## Results for crystals that contain silicon: band gaps

I ran PBE0+D3(BJ)-ATM calculations in the unnamed code for 6 crystals that contain silicon, and the table gives their band gaps. For the structures, I used the result of a relaxation with PBEsol done before these runs. The mean atomic mass is fixed by the formula of each crystal, so it is not an output of the calculations.

| crystal | structure | band gap (eV) | mean atomic mass (u) |
|---|---|---|---|
| SiC | P6_3mc | 3.9 | 20.0 |
| ZrPtSi | Pnma | 0.0 | 104.8 |
| SiC | R3m | 3.6 | 20.0 |
| Si4SnC5 | Cm | 2.6 | 29.1 |
| SiC | zinc blende | 3.0 | 20.0 |
| SiC | wurtzite | 3.9 | 20.0 |

Crystals with a higher mean atomic mass mostly have a smaller band gap.